With HSE06@PBE in GPAW, the band gap, electron affinity and ionisation energy were calculated for 8 films with (101) faces. The results are listed in the table. Relaxation of the structures was done beforehand, with PBE.

```
crystal          crystal structure    film  band gap (eV)  electron affinity (eV)  ionisation energy (eV)
HfO2(101)                 P4_2/nmc  11.9 Å           5.99                   1.994                     8.0
Bi2SO2(101)                 I4/mmm   7.4 Å           2.85                   2.711                     5.6
Bi2SeO2(101)                I4/mmm   7.5 Å           2.49                   2.863                     5.4
KInTe2(101)                 I4/mcm  11.3 Å           1.97                   3.302                     5.3
In2CdSe4(101)                I-42m   5.3 Å           2.15                   4.332                     6.5
ZnIn2Se4(101)                I-42m   5.2 Å           2.16                   4.636                     6.8
Cs2SnI4Br2(101)             I4/mmm  13.6 Å           1.40                   4.928                     6.3
SnO2(101)                   rutile  10.8 Å           1.99                   6.592                     8.6
```

Of all entries, the band gap of HfO2(101) is largest (5.99 eV). That of Cs2SnI4Br2(101) is smallest (1.40 eV). When the crystals are compared, a larger electron affinity is usually matched by a smaller band gap. Against this tendency, the band gap of ZnIn2Se4(101) (2.16 eV) is larger than that of KInTe2(101) (1.97 eV), although ZnIn2Se4(101) has a larger electron affinity (4.636 eV against 3.302 eV). Averaged over the 4 crystals that contain oxygen, the band gap is 3.33 eV. Averaged over the others, it is 1.92 eV.